Point defects in crystals that contain yttrium: maximum shift of a host atom and defect formation energy

The table lists the maximum shift of a host atom and defect formation energy of 9 point defects in crystals that contain yttrium, all calculated with SevenNet-l3i5+D3(BJ) in SevenNet 0.13.0.

| crystal | crystal structure | defect | max. shift of a host atom (Å) | defect formation energy (eV) |
|---|---|---|---|---|
| Y3Sc4InN8 | Pmmm | Y-on-Sc antisite, cell of 32 atoms | 0.083 | 0.290 |
| LaLuY2O6 | Pm | O vacancy (next to 2 La and 2 Y), cell of 29 atoms | 0.139 | 6.997 |
| La2LuYO6 | P3m1 | O vacancy (next to 3 La and 1 Y), cell of 29 atoms | 0.145 | 6.631 |
| YSc3InN5 | Imm2 | Sc vacancy (site 2 of 3), cell of 29 atoms | 0.189 | 8.075 |
| YGaSe3 | P3m1 | Y vacancy, cell of 34 atoms | 0.284 | 7.245 |
| YSc4InN6 | C2 | F interstitial, cell of 37 atoms | 0.309 | -0.297 |
| Y2O3 | Ia-3 | Y vacancy (site 1 of 2), cell of 39 atoms | 0.313 | 14.062 |
| LuYTa2O8 | P2 | Lu interstitial, cell of 25 atoms | 0.412 | 2.658 |
| LaYO3 | P3m1 | O vacancy (3-fold site), cell of 29 atoms | 0.415 | 6.680 |

The defect formation energy ranges from -0.297 eV for the F interstitial in YSc4InN6 to 14.062 eV for the Y vacancy in Y2O3. The maximum shift of a host atom and the defect formation energy show no evident connection here.

A mean defect formation energy of 2.689 eV is found for the 3 crystals that contain indium, and of 7.379 eV for the rest. The maximum shift of a host atom hardly separates the F interstitial in YSc4InN6 (0.309 Å) from the Y vacancy in Y2O3 (0.313 Å), yet the defect formation energy does, at -0.297 eV and 14.062 eV.

Each defect is neutral, and its energy is referred to the pure elements as the source or sink of atoms.